### Crystals of space group P-6m2: shear modulus, elastic constant C13, elastic constant C12 and density

For 8 crystals of space group P-6m2, the shear modulus, elastic constant C13, elastic constant C12 and density were calculated with SevenNet-l3i5, using SevenNet, and the results are collected in the following table. Calculations of this kind do not establish whether all of these crystals can be made, and some of them exist only on paper.

```
crystal	shear modulus (GPa)	C13 (GPa)	C12 (GPa)	density (g/cm³)
Ta2NbVC4	108	98.60	157	10.269
YGaRu3Bi	34	115.44	118	9.661
ZnAlCu12Bi2	19	87.81	75	9.151
VTl2CS	27	12.81	115	8.763
Al2Co3Ni3	53	120.26	176	7.436
La3ScGe3	22	44.26	59	5.722
Zn3AsP	22	32.44	63	4.868
SrMg4Ti	11	18.15	28	2.411
```

- As a rule, though with some exceptions, the crystals with a higher elastic constant C12 are also those with a higher elastic constant C13.
- VTl2CS departs from this trend. Its elastic constant C12 is higher than that of La3ScGe3 (115 GPa against 59 GPa), yet its elastic constant C13 is lower (12.81 GPa against 44.26 GPa).
- Of the crystals listed, Al2Co3Ni3 has the highest elastic constant C13, at 120.26 GPa, and VTl2CS the lowest elastic constant C13, at 12.81 GPa.